Each row is one of 10 crystals that contain platinum. The columns hold the volume per atom, density and density of states near the Fermi level. We calculated them in GPAW with PBEsol.

| crystal | structure | volume per atom (Å³) | density (g/cm³) | DOS within 0.2 eV of the Fermi level (states/eV per atom) |
|---|---|---|---|---|
| Pd3Pt3Si2Ge | Amm2 | 14.45 | 13.2 | 0.20 |
| MnAgPtGe | F-43m | 15.32 | 11.7 | 0.37 |
| AlAg2Pt2As | P4mm | 16.88 | 11.6 | 0.54 |
| Ga5PtW2 | P4/mmm | 15.26 | 12.4 | 0.53 |
| PtPb2 | I4/mcm | 23.08 | 14.6 | 0.54 |
| Al3Ni2Pt | Cmmm | 12.71 | 8.6 | 0.38 |
| BaPtSb | P-6m2 | 28.90 | 8.7 | 0.66 |
| Al4NiCu2Pt | Pmmm | 13.04 | 7.8 | 0.25 |
| PdPtBiSb | P3m1 | 21.35 | 12.3 | 0.53 |
| InHgPt | P3m1 | 21.60 | 13.1 | 0.39 |

The volume per atom spans a range from 12.71 Å³ for Al3Ni2Pt to 28.90 Å³ for BaPtSb. In most cases a larger volume per atom goes with a higher density of states near the Fermi level. Compare Pd3Pt3Si2Ge with Al3Ni2Pt. The volume per atom is 14.45 Å³ for Pd3Pt3Si2Ge and 12.71 Å³ for Al3Ni2Pt. By the tendency, you would expect the opposite of what we find: the density of states near the Fermi level of Pd3Pt3Si2Ge is lower, 0.20 states/eV per atom against 0.38 states/eV per atom. The 3 crystals that contain aluminium have a mean volume per atom of 14.21 Å³. For the others the mean is 19.99 Å³.